# Volume per atom and effective electron mass across crystals of space group C2/m

We ran PBE+D3 calculations in CP2K 2026.2 on 9 crystals of space group C2/m, and the table shows the resulting volume per atom and effective electron mass.

| crystal | volume per atom (Å³) | electron mass (mₑ) |
|---|---|---|
| NaTlSb2Te4 | 32.717 | 0.152 |
| Lu2AlGaO6 | 11.168 | 0.368 |
| AlCl3 | 22.631 | 1.293 |
| NaTlSb2Se4 | 27.501 | 0.194 |
| NaTlSb2S4 | 24.863 | 0.214 |
| Bi4TeS5 | 27.576 | 0.193 |
| Sr3PbF8 | 17.125 | 0.784 |
| La2LuAlO6 | 12.865 | 0.842 |
| Sr3CdF8 | 15.991 | 0.666 |

- The effective electron mass ranges from 0.152 mₑ for NaTlSb2Te4 up to 1.293 mₑ for AlCl3.
- As a rule of thumb for this table, a larger effective electron mass goes along with a smaller volume per atom, though not in every case.
- One exception to this is AlCl3, which has a larger effective electron mass than Lu2AlGaO6 (1.293 mₑ against 0.368 mₑ), yet its volume per atom of 22.631 Å³ is larger than the 11.168 Å³ of Lu2AlGaO6.
- The series NaTlSb2S4 0.214 mₑ, NaTlSb2Se4 0.194 mₑ, NaTlSb2Te4 0.152 mₑ replaces one element by the next heavier one in its group, and the effective electron mass decreases each time.
- For the 3 crystals that contain sodium, the effective electron mass averages 0.187 mₑ, whereas the other crystals come to 0.691 mₑ on average.

The calculations cannot confirm that all of these crystals can be produced, and some of them have so far existed only on paper.